### Calculated shear modulus, Fermi velocity and Debye temperature of crystals that contain molybdenum

This table covers 18 crystals that contain molybdenum. For each it gives shear modulus, Fermi velocity and Debye temperature, as calculated with r2SCAN using the unnamed code.

```
crystal	structure	shear modulus (GPa)	mean Fermi velocity (×10⁵ m/s)	elastic Debye temperature (K)
WMoB	P3m1	169	6.11	518
AgMo3	Cmmm	60	6.01	322
VMoC	P3m1	152	4.85	655
Mo2SbP	P-6m2	105	4.99	454
NbMo	P2_1/m	73	6.56	365
AgMo3	P4/mmm	68	3.56	342
MoN	NiAs type	134	7.22	595
TiNbRuMo	F-43m	94	4.12	431
TiMo3	Cmmm	97	4.63	439
MoP	NiAs type	154	6.05	621
CoRuMo2	P4/mmm	124	4.84	473
NbMo2	I4/mmm	102	7.81	427
WMoC	R3m	137	6.09	467
AlCo2Mo	P4/mmm	151	4.59	613
NbMo3	P4/mmm	108	7.45	437
NbMoN2	Imm2	212	4.89	750
Mo2BAs	P-6m2	134	4.38	550
TaW2Mo	P4mm	125	7.62	362
```

NbMo2 has the highest Fermi velocity in the table, 7.81 ×10⁵ m/s. AgMo3 (P4/mmm) has the lowest Fermi velocity, 3.56 ×10⁵ m/s. Knowing the Debye temperature of a crystal here says little about its Fermi velocity. The table can be split by whether the crystals contain tungsten. The 3 that do have a mean Fermi velocity of 6.61 ×10⁵ m/s. The others have a mean of 5.46 ×10⁵ m/s.